For 11 crystals that contain scandium, I calculated the density and mean nearest-neighbour distance with LDA in Quantum ESPRESSO, and the results are in the table below. As for the mean atomic mass, that is taken from the formula rather than calculated.

| crystal | structure | density (g/cm³) | mean atomic mass (u) | mean nearest-neighbour distance (Å) |
|---|---|---|---|---|
| ScB2 | P6/mmm | 3.84 | 22.19 | 2.0233 |
| ScAlCO | R-3m | 3.70 | 24.99 | 1.9715 |
| ScAlN2 | Cmmm | 3.33 | 24.99 | 1.9244 |
| Sc2AlN3 | Cmcm | 4.36 | 26.49 | 2.0737 |
| Sc4AlN5 | R-3m | 4.45 | 27.68 | 2.1681 |
| Sc3InC | Pm-3m | 4.92 | 52.34 | 2.4117 |
| ScNi2 | cubic Laves | 7.08 | 54.11 | 2.5156 |
| Sc2CuRu | P4/mmm | 6.79 | 63.63 | 2.7241 |
| ScCrMo2 | P2/m | 8.13 | 72.21 | 2.6165 |
| Sc3Ni2Pt | P-3m1 | 8.02 | 74.56 | 2.6762 |
| Sc2GeTe2Se2 | Imm2 | 5.54 | 82.24 | 2.6700 |

Sc2CuRu has the largest mean nearest-neighbour distance in the table, at 2.7241 Å, and ScAlN2 the smallest, at 1.9244 Å. On the whole, the mean nearest-neighbour distance rises with the mean atomic mass in this table. Compare Sc2GeTe2Se2 with Sc2CuRu. The mean atomic mass of Sc2GeTe2Se2 is higher (82.24 u against 63.63 u), and still its mean nearest-neighbour distance of 2.6700 Å is smaller than that of Sc2CuRu, which is 2.7241 Å.